This table contains 7 crystals of two elements. Their densities of states near the Fermi level were computed in GPAW with SCAN. The crystal structures had been relaxed with rev-vdW-DF2 before these calculations were made. The mean atomic mass is included for reference and follows from the formula rather than from the calculations.

<table>
<tr><th>crystal</th><th>DOS within 0.2 eV of the Fermi level (states/eV per atom)</th><th>mean atomic mass (u)</th></tr>
<tr><td>GeSe (NiAs type)</td><td>0.13</td><td>75.8</td></tr>
<tr><td>PtSe2 (CdI2 type)</td><td>0.16</td><td>117.7</td></tr>
<tr><td>FeCl2 (R-3m)</td><td>0.67</td><td>42.2</td></tr>
<tr><td>GeSe (zinc blende)</td><td>0.14</td><td>75.8</td></tr>
<tr><td>SnSe (NiAs type)</td><td>0.16</td><td>98.8</td></tr>
<tr><td>GeSe2 (CdI2 type)</td><td>0.21</td><td>76.9</td></tr>
<tr><td>PtTe2 (CdI2 type)</td><td>0.39</td><td>150.1</td></tr>
</table>

Across these crystals, the mean atomic mass gives no clear indication of the density of states near the Fermi level. The highest density of states near the Fermi level in the table is found for FeCl2 (0.67 states/eV per atom), the lowest for GeSe (NiAs type) (0.13 states/eV per atom).